**Films that contain manganese: density of states near the Fermi level, net spin moment per atom and work function**

Below are the density of states near the Fermi level, net spin moment per atom and work function of 7 films that contain manganese, each calculated with PW91 using SIESTA 5.4.2. The crystal structures were relaxed beforehand with PBEsol.

```
crystal	crystal structure	film	DOS within 0.2 eV of the Fermi level (states/eV per atom)	net moment per atom (μB)	work function (eV)
MnO(001)	–	11 Å, Mn at the surface	0.31	2.396	2.806
KMnCoAs2(100)	I-4m2	7.6 Å	0.38	0.606	3.581
MnPdTe2(11-20)	P-3m1	4.1 Å	0.66	0.789	4.598
MnFeNiPd(110)	P4mm	3.8 Å	0.86	2.047	4.347
Mn3Sn(0001)	P6_3/mmc	8.5 Å	0.99	1.717	4.220
MnPt3(111)	Cu3Au type	4.5 Å	1.02	1.199	5.223
MnNi3(111)	Cu3Au type	8.1 Å	1.03	1.337	4.550
```

The density of states near the Fermi level and the work function tend to rise together in this table. Mn3Sn(0001) and MnPdTe2(11-20) do not fit the tendency. With 0.99 states/eV per atom against 0.66 states/eV per atom, Mn3Sn(0001) has the higher density of states near the Fermi level, while its work function of 4.220 eV is smaller than the 4.598 eV of MnPdTe2(11-20). Of all entries, MnNi3(111) shows the highest density of states near the Fermi level, 1.03 states/eV per atom. At the other end is MnO(001), with 0.31 states/eV per atom.